# The lattice parameter a, product of resistivity and mean free path and Drude plasma energy of crystals of space group Fm-3m

The table covers 6 crystals of space group Fm-3m. For each one it lists the lattice parameter a, product of resistivity and mean free path and Drude plasma energy, as calculated in the unnamed plane-wave code with r2SCAN.

```
crystal	a (Å)	resistivity × mean free path (×10⁻¹⁶ Ω m²)	Drude plasma energy (eV)
Cu3Pt	5.86	9.445	6.6
VMo3	6.21	7.331	7.5
NbMo3	6.37	6.957	7.8
Ta3W	6.53	5.069	8.4
Nb3W	6.52	4.907	8.6
V3W	6.06	4.278	7.9
```

The product of resistivity and mean free path runs from 4.278 ×10⁻¹⁶ Ω m² for V3W up to 9.445 ×10⁻¹⁶ Ω m² for Cu3Pt. As a rule, the crystals with a higher Drude plasma energy have a smaller product of resistivity and mean free path, though the rule is not strict. A counterexample is Ta3W, which has a higher Drude plasma energy than V3W (8.4 eV against 7.9 eV) and still a product of resistivity and mean free path that is larger (5.069 ×10⁻¹⁶ Ω m² against 4.278 ×10⁻¹⁶ Ω m²). If we split the table, the 3 crystals that contain tungsten average 4.751 ×10⁻¹⁶ Ω m² in product of resistivity and mean free path, and the rest average 7.911 ×10⁻¹⁶ Ω m². Consider V3W 4.278 ×10⁻¹⁶ Ω m², Nb3W 4.907 ×10⁻¹⁶ Ω m², Ta3W 5.069 ×10⁻¹⁶ Ω m². One element is replaced by the next one down its group each time, and each time the product of resistivity and mean free path goes up.